# Calculated volume per atom and effective hole mass of crystals of four elements

For this exercise we computed the volume per atom and effective hole mass of 12 crystals of four elements with PBEsol, using VASP, and collected the results in the following table.

```
crystal      structure  volume per atom (Å³)  hole mass (mₑ)
ZnCd3Te2Se2       Cmm2                 29.52           0.138
AlCd2CuTe4       I-42m                 30.39           0.183
Zn2Ga3InTe8         C2                 30.35           0.188
Zn4TeSe2S           Cm                 22.90           0.229
MgZn5Te3S3        P3m1                 24.03           0.248
Al5SbAs2P2          P1                 22.99           0.411
Al4Ag3AuO8        Imm2                 10.98           0.504
ThPbI2Br4           Cc                 38.74           0.643
HfGe2SnO6         I4/m                 12.52           0.874
TaNbGeO6        P4_2nm                 12.22           0.996
TiSi2GeO8          P-1                  8.85           1.464
La2ScAlO6           R3                 13.18           1.892
```

As for the volume per atom, the two ends of the range are marked by ThPbI2Br4 with 38.74 Å³ and by TiSi2GeO8 with 8.85 Å³. If you plot the effective hole mass against the volume per atom, most points follow a falling trend, so a larger volume per atom usually means a smaller effective hole mass. Not every pair follows the trend. Compare ThPbI2Br4 and Zn4TeSe2S: the volume per atom is 38.74 Å³ for ThPbI2Br4 and 22.90 Å³ for Zn4TeSe2S, while the effective hole mass is 0.643 mₑ and 0.229 mₑ, so here the effective hole mass is larger for the crystal whose volume per atom is larger. Another counterexample is found in La2ScAlO6 and Al4Ag3AuO8, since La2ScAlO6 has the larger volume per atom of the two (13.18 Å³, compared with 10.98 Å³ for Al4Ag3AuO8) and yet its effective hole mass, 1.892 mₑ, is larger than the 0.504 mₑ of Al4Ag3AuO8. If we split the table into the 5 crystals that contain oxygen and the remaining ones, the mean volume per atom is 11.55 Å³ for the first group and 28.42 Å³ for the second.